**Maximum atomic spin moment and work function of films that contain manganese**

Using the unnamed code, I obtained the maximum atomic spin moment and work function of 11 films that contain manganese at the r2SCAN level. These calculated values are listed in the table.

```
crystal,crystal structure,film,max. spin moment of an atom (μB),work function (eV)
Sr3MnN3(0001),P6_3/m,5.2 Å,0.6,2.56
ScMnGa2Ni4(100),–,"8 Å, Sc at the surface",3.5,3.89
MnZn2CdO4(110),–,"9 Å, Mn at the surface",4.1,3.97
Zr3MnCo2B3C3(100),–,"10 Å, Mn at the surface",3.5,4.17
MnRhSb(110),half-Heusler,4.2 Å,4.2,4.26
MnNi3(311),Cu3Au type,6.3 Å,4.1,4.29
MnGaNi2(100),–,"8 Å, Mn at the surface",4.1,4.47
MnAlCo2(110),Heusler,9.9 Å,3.5,4.74
MnGa2Ni4W(100),–,"8 Å, W at the surface",3.6,4.78
MnPt3(111),Cu3Au type,6.8 Å,4.3,5.16
MnNiF6(11-20),R-3,7.4 Å,2.8,8.30
```

The calculated work function is smallest for Sr3MnN3(0001), with 2.56 eV, and largest for MnNiF6(11-20), with 8.30 eV. I see no systematic connection between the maximum atomic spin moment and the work function in these data.